The table summarizes r2SCAN results from VASP 6.6.1 for the surface energy, electron affinity, mean nearest-neighbour distance and ionisation energy of 10 films that contain aluminium.

```json
[
  {"crystal": "ScAlO3(11-20)", "crystal structure": "R-3", "film": "10.0 Å", "surface energy (J/m²)": 1.7, "electron affinity (eV)": 2.539, "mean nearest-neighbour distance (Å)": 1.897, "ionisation energy (eV)": 6.6},
  {"crystal": "Al2Se3(010)", "crystal structure": "Cc", "film": "6.7 Å", "surface energy (J/m²)": 0.1, "electron affinity (eV)": 3.598, "mean nearest-neighbour distance (Å)": 2.386, "ionisation energy (eV)": 6.2},
  {"crystal": "Al4As3P(010)", "crystal structure": "Cm", "film": "4.0 Å", "surface energy (J/m²)": 0.7, "electron affinity (eV)": 3.607, "mean nearest-neighbour distance (Å)": 2.342, "ionisation energy (eV)": 6.0},
  {"crystal": "AlP(110)", "crystal structure": "zinc blende", "film": "17.4 Å", "surface energy (J/m²)": 1.0, "electron affinity (eV)": 4.445, "mean nearest-neighbour distance (Å)": 2.348, "ionisation energy (eV)": 6.0},
  {"crystal": "Al4AsP3(010)", "crystal structure": "Cm", "film": "7.9 Å", "surface energy (J/m²)": 1.0, "electron affinity (eV)": 4.231, "mean nearest-neighbour distance (Å)": 2.340, "ionisation energy (eV)": 5.9},
  {"crystal": "Al2GaAsP2(010)", "crystal structure": "Imm2", "film": "3.9 Å", "surface energy (J/m²)": 0.7, "electron affinity (eV)": 3.504, "mean nearest-neighbour distance (Å)": 2.305, "ionisation energy (eV)": 5.9},
  {"crystal": "AlInP2(110)", "crystal structure": "I-42d", "film": "6.0 Å", "surface energy (J/m²)": 0.9, "electron affinity (eV)": 4.655, "mean nearest-neighbour distance (Å)": 2.378, "ionisation energy (eV)": 5.7},
  {"crystal": "AlGaIn3P5(11-20)", "crystal structure": "R3m", "film": "6.1 Å", "surface energy (J/m²)": 0.8, "electron affinity (eV)": 4.667, "mean nearest-neighbour distance (Å)": 2.412, "ionisation energy (eV)": 5.6},
  {"crystal": "InAlN2(11-20)", "crystal structure": "P3m1", "film": "6.6 Å", "surface energy (J/m²)": 1.5, "electron affinity (eV)": 4.231, "mean nearest-neighbour distance (Å)": 1.926, "ionisation energy (eV)": 5.5},
  {"crystal": "Al2GaInN4(010)", "crystal structure": "Cm", "film": "4.8 Å", "surface energy (J/m²)": 2.0, "electron affinity (eV)": 4.013, "mean nearest-neighbour distance (Å)": 1.871, "ionisation energy (eV)": 5.4}
]
```

Broadly, crystals with a larger mean nearest-neighbour distance tend to have a lower surface energy. AlP(110) does not fit this tendency: its mean nearest-neighbour distance is larger than that of Al2GaAsP2(010) (2.348 Å against 2.305 Å), yet its surface energy is higher (1.0 J/m² against 0.7 J/m²).

With a mean nearest-neighbour distance of 2.386 Å for Al2Se3(010) and 2.378 Å for AlInP2(110), the two are almost alike in this respect, but their surface energy is quite different: 0.1 J/m² against 0.9 J/m². The mean nearest-neighbour distance spans from 1.871 Å for Al2GaInN4(010) up to 2.412 Å for AlGaIn3P5(11-20).